Density, lattice parameter b, mean nearest-neighbour distance and formation energy of crystals of space group Pm that contain selenium

Here you find 8 crystals of space group Pm that contain selenium with their density, lattice parameter b, mean nearest-neighbour distance and formation energy, all calculated with PBE+D3(BJ) using CP2K.

```
crystal	density (g/cm³)	b (Å)	mean nearest-neighbour distance (Å)	formation energy (eV/atom)
Zn4Te2SeS	5.261	4.113	2.45	-0.5286
GaIn3Se4	5.360	3.977	2.60	-0.5017
Cd4Te2SeS	5.486	4.429	2.65	-0.4648
Hg4Te2SeS	7.632	4.471	2.67	-0.1108
Sn4Te2SeS5	5.292	3.795	2.69	-0.3412
Bi4Sb4Te3Se3S6	6.482	4.102	2.82	-0.2524
BiSb3Te2Se4	6.617	4.162	2.87	-0.2055
Bi2Sb2Te3Se3	7.070	4.241	2.96	-0.2714
```

A larger lattice parameter b tends to come with a higher density here, although the pattern is not strict. Among the exceptions I count Zn4Te2SeS and GaIn3Se4. Here the crystal with the larger lattice parameter b, Zn4Te2SeS (4.113 Å against 3.977 Å), has the lower density (5.261 g/cm³ against 5.360 g/cm³).

The same happens with Cd4Te2SeS and BiSb3Te2Se4. Although the lattice parameter b of Cd4Te2SeS is larger than that of BiSb3Te2Se4 (4.429 Å and 4.162 Å), the density of Cd4Te2SeS is lower: 5.486 g/cm³ compared with 6.617 g/cm³. With lattice parameter b values of 4.113 Å and 4.102 Å, Zn4Te2SeS and Bi4Sb4Te3Se3S6 are hard to tell apart by lattice parameter b. Their density separates them clearly, 5.261 g/cm³ against 6.482 g/cm³.